The following 7 crystals that contain chlorine were calculated with r2SCAN. The program was VASP. The table shows their effective electron mass and band gap. The structures used here come from an earlier relaxation with PBEsol. The mean atomic mass is not a result of the calculations. It follows directly from the formula.

| crystal | structure | electron mass (mₑ) | mean atomic mass (u) | band gap (eV) |
|---|---|---|---|---|
| Cs2SnPbBr3Cl3 | Pmmm | 0.17 | 94 | 1.2 |
| Cs4ZnHgCl8 | Pm | 0.91 | 77 | 3.6 |
| Cs2ZnCl4 | P2_1/m | 0.45 | 68 | 5.3 |
| Ba3SrMg2P3Cl3 | Cm | 0.31 | 62 | 0.4 |
| Rb4HCl3 | P4/mmm | 0.52 | 56 | 3.8 |
| K2Na2Cl2O | I4/mmm | 0.47 | 30 | 1.6 |
| LiClO3 | Pnma | 2.33 | 18 | 5.4 |

Of all entries, LiClO3 has the largest effective electron mass (2.33 mₑ). At the other end stands Cs2SnPbBr3Cl3, with 0.17 mₑ. Crystals with a larger band gap tend to have a larger effective electron mass as well. The rule is not strict. Cs2ZnCl4 is an exception. Its band gap is larger than that of Cs4ZnHgCl8 (5.3 eV against 3.6 eV). Yet its effective electron mass, 0.45 mₑ, is smaller than that of Cs4ZnHgCl8, 0.91 mₑ. Take Cs2ZnCl4, with a band gap of 5.3 eV, and LiClO3, with 5.4 eV. The two are close. The effective electron mass, at 0.45 mₑ and 2.33 mₑ, is not.